**Computed defect formation energy and gap between filled and empty levels for point defects in crystals that contain tin**

Below are rev-vdW-DF2 values of defect formation energy and gap between filled and empty levels for 10 point defects in crystals that contain tin, all calculated with Quantum ESPRESSO.

| crystal | crystal structure | defect | defect formation energy (eV) | gap between filled and empty levels (eV) |
|---|---|---|---|---|
| SnPbTeSe | P4/nmm | Sn vacancy, cell of 31 atoms | 1.1 | 0.0 |
| SnSb2Te4 | R-3m | Sn interstitial, cell of 29 atoms | 1.8 | 0.0 |
| Ge2SnTe2Se | P3m1 | Ge vacancy (next to 3 Se and 3 Te), cell of 23 atoms | 0.7 | 0.0 |
| GeSnO2 | P4/nmm | H interstitial, −0.75% biaxial strain in the (001) plane, cell of 33 atoms | 1.2 | 0.0 |
| MoSnS4 | P-6m2 | S-on-Sn antisite, +2.4% biaxial strain in the (0001) plane, cell of 24 atoms | 2.3 | 0.0 |
| PtSnS4 | P3m1 | S-on-Pt antisite, cell of 24 atoms | 2.3 | 0.1 |
| GeSnTeS | R3m | Ge-on-Sn antisite, cell of 28 atoms | 0.5 | 0.4 |
| Ge3SnS4 | Pm | S vacancy (site 1 of 4), cell of 31 atoms | 2.1 | 0.8 |
| HfSnS4 | P-3m1 | S-on-Sn antisite, cell of 24 atoms | 2.6 | 0.9 |
| SnBr2 | Pnma | Sn vacancy, cell of 23 atoms | −0.2 | 1.1 |

The values of defect formation energy scatter without a clear dependence on gap between filled and empty levels. For the 4 crystals that contain tellurium, the mean gap between filled and empty levels comes to 0.1 eV. The other crystals average 0.5 eV.